Computed minimum optical phonon frequency, maximum zone-centre phonon frequency without LO shift, minimum direct gap and formation energy for a set of crystals of space group C2/m that contain nitrogen

The table below lists the minimum optical phonon frequency, maximum zone-centre phonon frequency without LO shift, minimum direct gap and formation energy of 9 crystals of space group C2/m that contain nitrogen. All values were calculated with PBEsol in VASP 6.6.1.

| crystal | min. optical phonon at Γ (cm⁻¹) | max. phonon at Γ, no LO shift (cm⁻¹) | minimum direct gap (eV) | formation energy (eV/atom) |
|---|---|---|---|---|
| HfMoN2O2 | -161.2 | 939.2 | 1.036 | -1.6894 |
| HgSn2C3N6 | -88.0 | 2091.3 | 1.629 | 0.2327 |
| YSc2AlN4 | -68.2 | 655.5 | 1.127 | -1.6980 |
| LaSc4InN6 | 57.4 | 603.0 | 1.388 | -1.5013 |
| Sc2Ga2InN5 | 76.1 | 645.0 | 1.977 | -0.8237 |
| Mg2HgC3N6 | 80.6 | 2075.7 | 1.802 | -0.3041 |
| Sc2GaInN4 | 114.0 | 622.4 | 1.782 | -0.9976 |
| YAl2GaN4 | 116.6 | 701.7 | 1.953 | -1.0724 |
| YSc2InN4 | 117.1 | 593.9 | 1.238 | -1.4347 |

When the crystals are compared in pairs, the one with the larger minimum direct gap usually also has the higher formation energy. The trend does not hold everywhere. Compared with HgSn2C3N6, YAl2GaN4 has a larger minimum direct gap (1.953 eV against 1.629 eV), but its formation energy is lower (-1.0724 eV/atom against 0.2327 eV/atom). The lowest formation energy in this set, -1.6980 eV/atom, belongs to YSc2AlN4, and the highest formation energy, 0.2327 eV/atom, belongs to HgSn2C3N6.

In the table of phonon frequencies, a negative value is used to stand for an imaginary frequency. Such a frequency indicates that the structure is not stable in this form.